Entries: 17 films with (11-20) faces. Columns: band gap, electron affinity and ionisation energy, as calculated with PBE+D3(BJ) in SIESTA. Structures were relaxed beforehand with PBE.

| crystal | crystal structure | film | band gap (eV) | electron affinity (eV) | ionisation energy (eV) |
|---|---|---|---|---|---|
| In4SbAs3(11-20) | P3m1 | 6.7 Å | 0.94 | 4.008 | 4.95 |
| Al3GaAs3P(11-20) | R3m | 8.0 Å | 1.22 | 4.014 | 5.23 |
| ZnCdTe2(11-20) | P3m1 | 4.5 Å | 2.73 | 2.816 | 5.54 |
| LaAgO2(11-20) | P6_3/mmc | 9.6 Å | 2.39 | 1.494 | 3.89 |
| MgAlInO4(11-20) | R3m | 8.3 Å | 1.76 | 3.832 | 5.60 |
| Zn3CdS4(11-20) | P3m1 | 3.9 Å | 3.08 | 2.991 | 6.07 |
| Mg5Se2S3(11-20) | R3m | 8.2 Å | 3.12 | 3.108 | 6.23 |
| MgHgTeSe(11-20) | R3m | 9.0 Å | 1.64 | 3.766 | 5.41 |
| BeCdTeSe(11-20) | P3m1 | 12.5 Å | 1.72 | 3.777 | 5.50 |
| Al4C3(11-20) | R-3m | 6.7 Å | 1.44 | 3.200 | 4.64 |
| AlIn4As3P2(11-20) | R3m | 4.2 Å | 1.87 | 3.374 | 5.24 |
| Cd5Se2S3(11-20) | R3m | 6.4 Å | 1.82 | 3.861 | 5.68 |
| Zn2SeS(11-20) | P3m1 | 7.9 Å | 2.63 | 3.481 | 6.11 |
| AlGa2As2P(11-20) | P3m1 | 4.0 Å | 1.89 | 3.514 | 5.41 |
| LiInTe2(11-20) | P3m1 | 9.2 Å | 1.11 | 4.259 | 5.37 |
| Mg3ZnO4(11-20) | R-3m | 6.0 Å | 1.46 | 3.034 | 4.49 |
| SiSnC2(11-20) | P3m1 | 6.7 Å | 0.72 | 4.202 | 4.92 |

In most cases a larger band gap comes with a smaller electron affinity. Not every pair follows this. For Cd5Se2S3(11-20) the band gap is 1.82 eV, for Al4C3(11-20) it is 1.44 eV, yet the electron affinity of Cd5Se2S3(11-20), at 3.861 eV, is larger than the 3.200 eV of Al4C3(11-20). The 3 crystals that contain oxygen have a mean electron affinity of 2.787 eV. The others average 3.598 eV. The electron affinity is largest for LiInTe2(11-20) and smallest for LaAgO2(11-20), at 4.259 eV and 1.494 eV.